# Calculated shear modulus, minimum optical phonon frequency, basal-plane phonon-limited resistivity at 300 K and c-axis Drude plasma energy for crystals of space group P-3m1 that contain germanium

Here we have 6 crystals of space group P-3m1 that contain germanium, and for each one the table lists the shear modulus, minimum optical phonon frequency, basal-plane phonon-limited resistivity at 300 K and c-axis Drude plasma energy, which we calculated with PBEsol in the unnamed code.

```
crystal,shear modulus (GPa),min. optical phonon at Γ (cm⁻¹),basal-plane phonon-limited resistivity at 300 K (μΩ cm),c-axis Drude plasma energy (eV)
LaCd2Ge2,21.8,61.17,19.79,4.8
LaMg2Ge2,27.0,106.52,21.18,4.3
CuAgGe2,27.8,84.23,14.25,6.2
CuAuGe2,29.6,73.32,14.35,6.6
LaSi2Ge2,32.6,93.77,29.32,4.9
AlCo2Ge2,73.3,151.55,10.52,3.5
```

A crystal with a higher minimum optical phonon frequency here usually has a lower c-axis Drude plasma energy, though it isn't a strict rule. If you compare CuAgGe2 with LaCd2Ge2, it goes against the trend. CuAgGe2 has the higher minimum optical phonon frequency (84.23 cm⁻¹ against 61.17 cm⁻¹), and still its c-axis Drude plasma energy (6.2 eV) is higher than that of LaCd2Ge2 (4.8 eV). The minimum optical phonon frequency spans from 61.17 cm⁻¹ for LaCd2Ge2 up to 151.55 cm⁻¹ for AlCo2Ge2.